Calculated net spin moment per atom and band gap of crystals of space group P6_3/mmc that contain nickel

The table lists the net spin moment per atom and band gap of 7 crystals of space group P6_3/mmc that contain nickel, calculated with r2SCAN in VASP. Only the chemical formula is needed for the mean atomic mass, so it is not a result of the calculations.

<table>
<tr><th>crystal</th><th>net moment per atom (μB)</th><th>mean atomic mass (u)</th><th>band gap (eV)</th></tr>
<tr><td>CsNiI3</td><td>0.00</td><td>114.46</td><td>1.46</td></tr>
<tr><td>InNi3</td><td>0.21</td><td>72.72</td><td>0.00</td></tr>
<tr><td>RbNiI3</td><td>0.40</td><td>104.97</td><td>1.07</td></tr>
<tr><td>CsNiCl3</td><td>0.40</td><td>59.59</td><td>2.28</td></tr>
<tr><td>RbNiCl3</td><td>0.40</td><td>50.10</td><td>2.17</td></tr>
<tr><td>Ni</td><td>0.70</td><td>58.69</td><td>0.00</td></tr>
<tr><td>CoNi3</td><td>1.02</td><td>58.75</td><td>0.00</td></tr>
</table>

CoNi3 shows the largest net spin moment per atom in the table, 1.02 μB, while CsNiI3 shows the smallest, 0.00 μB. Crystals with a higher mean atomic mass mostly have a smaller net spin moment per atom. CoNi3 does not follow this tendency: its mean atomic mass is higher than that of RbNiCl3 (58.75 u compared with 50.10 u), yet its net spin moment per atom is larger (1.02 μB compared with 0.40 μB). The mean atomic mass hardly distinguishes CsNiCl3 from CoNi3, at 59.59 u and 58.75 u. The net spin moment per atom, at 0.40 μB and 1.02 μB, does.